Let's look at 16 crystals that contain magnesium. We use GPAW 26.7.0 with HSE06@PBE to calculate their band gaps, and the table sums them up. We take the crystal structures as relaxed beforehand with LDA, and compute everything here on top of them. The mean atomic mass in the table doesn't come from the calculations. We get it straight from the formula.

```
crystal    structure  mean atomic mass (u)  band gap (eV)
MgCd3O4         P3m1                    53            1.4
Mg2CdO3        P-3m1                    35            3.8
MgSiO3          Pbcn                    20            6.8
MgBe2N2        P-3m1                    14            5.6
MgZn2Se3        P3m1                    65            2.7
MgSiN2        Pna2_1                    20            5.7
MgCdS2          P3m1                    50            3.1
MgPbSe2         P3m1                    97            1.5
MgO         P4_2/mnm                    20            5.2
MgHgS2           R3m                    72            1.8
MgSnTeS          R3m                    76            0.5
MgF2            Pa-3                    21            9.7
SrMgO2          R-3m                    36            5.4
MgZnO2          Imma                    30            4.0
Mg3Cd5O8          Pm                    48            1.7
Mg4TeSe2S       Amm2                    52            2.6
```

If we scan the band gap column, MgF2 comes out on top and MgSnTeS ends up at the bottom. If we compare any two crystals, the one with the larger band gap most often has the lower mean atomic mass.

Not every pair follows it. MgZn2Se3 has a band gap of 2.7 eV and Mg3Cd5O8 one of 1.7 eV, but the mean atomic mass of MgZn2Se3 is 65 u, which is higher than the 48 u of Mg3Cd5O8. The 4 crystals that contain sulfur have a mean band gap of 2.0 eV, and the others have one of 4.5 eV.